Below are the electron affinity and band gap of 15 films that contain barium. All values come from calculations with HSE06@PBE in GPAW. The structures used here come from an earlier relaxation with PBE.

```
crystal,crystal structure,film,electron affinity (eV),band gap (eV)
BaAg2SnS4(001),I222,4.2 Å,3.502,3.0
BaGa2As2(010),P2_1/c,20.2 Å,3.383,1.1
BaCdSbF(100),P4/nmm,4.6 Å,2.814,1.2
BaSeS(010),Cc,7.4 Å,2.393,2.0
BaS2(010),C2/c,9.6 Å,2.286,2.7
Ba2LaTaO6(010),C2/m,6.1 Å,2.049,3.7
BaLiBi(10-10),P-62m,21.8 Å,1.966,1.0
BaS(001),rock salt,19.3 Å,1.917,3.0
Ba6SiGeI4(010),Fdd2,3.6 Å,1.840,1.0
BaPbSeS(11-20),R3m,4.5 Å,1.736,3.1
Ba2SnO4(001),I4/mmm,6.7 Å,1.235,3.6
BaO2(001),I4/mmm,3.5 Å,1.123,4.4
BaF2(111),fluorite,14.4 Å,0.933,8.1
Ba2HfO4(001),I4/mmm,20.4 Å,0.823,4.1
BaCaF4(11-20),R-3m,6.3 Å,0.811,7.2
```

Although Ba2HfO4(001) and BaCaF4(11-20) are nearly equal in electron affinity, 0.823 eV against 0.811 eV, they differ clearly in band gap, 4.1 eV against 7.2 eV. As a tendency, a larger electron affinity goes with a smaller band gap. A few crystals may depart from it. The trend does not hold for BaAg2SnS4(001) and BaLiBi(10-10). Although BaAg2SnS4(001) has the larger electron affinity, 3.502 eV compared with 1.966 eV, its band gap of 3.0 eV is larger than that of BaLiBi(10-10), 1.0 eV. Likewise, the tendency does not hold for BaS2(010) and Ba6SiGeI4(010). BaS2(010) has the larger electron affinity of the two (2.286 eV, while Ba6SiGeI4(010) has 1.840 eV), and yet its band gap (2.7 eV) is larger than that of Ba6SiGeI4(010) (1.0 eV).